Calculated Poisson's ratio and onset of strong absorption for crystals that contain lead

We run r2SCAN calculations in VASP on 10 crystals that contain lead and collect their Poisson's ratio and onset of strong absorption in the table below.

```
crystal,Poisson's ratio,onset of absorption above 10 per μm (eV)
CsPbI3 (Cmcm),0.3085,3.0
MgPbP2 (I-42d),0.3002,1.6
PbZrO3 (cubic perovskite),0.2862,3.6
ZrTiPb2O6 (P4/mmm),0.2795,3.4
HfPbO3 (cubic perovskite),0.2773,3.7
SnPbO3 (cubic perovskite),0.2737,4.0
PbTiO3 (cubic perovskite),0.2708,3.1
PbSe (rock salt),0.2600,1.7
Ti2SnPbO6 (I4mm),0.2576,2.8
TaAlPb2O6 (P4/mmm),0.2520,3.8
```

Sorting by onset of strong absorption doesn't sort the crystals by Poisson's ratio in any clear way. We get a mean onset of strong absorption of 3.5 eV for the 7 crystals that contain oxygen and 2.1 eV for all the others. The onset of strong absorption runs from 1.6 eV for MgPbP2 up to 4.0 eV for SnPbO3.